10 crystals that contain indium were calculated with PET-OMat-S in UPET. The table gives their Young's modulus and transverse speed of sound. The column of mean atomic mass was taken from the formulas, not computed.

```
crystal        structure  Young's modulus (GPa)  mean atomic mass (u)  transverse speed of sound (km/s)
Sc3Al2InN6            C2                  315.1                 32.31                             5.055
Sc3AlInN5           C2/m                  309.6                 34.67                             4.936
AlGa2In2N5         I-4m2                  208.1                 46.61                             3.729
In2Ni6BiSb          Pmm2                  115.9                 91.25                             2.158
Al5Ga2InAs6P2         Pm                   97.7                 56.29                             3.135
Al2InB3Sb3As3         Cm                   79.5                 65.94                             2.502
AlIn2As2P           Imm2                   77.7                 72.91                             2.576
Al4InSb5            Imm2                   63.9                 83.15                             2.395
InPd4Bi            P-6m2                   52.1                124.91                             1.261
LiIn2AgS4            I-4                   45.0                 59.09                             2.044
```

Where the transverse speed of sound is higher, the Young's modulus is usually higher too. Compare AlIn2As2P with In2Ni6BiSb: transverse speed of sound 2.576 km/s and 2.158 km/s, Young's modulus 77.7 GPa and 115.9 GPa. Here the higher transverse speed of sound comes with the lower Young's modulus. The Young's modulus ranges from 45.0 GPa for LiIn2AgS4 to 315.1 GPa for Sc3Al2InN6.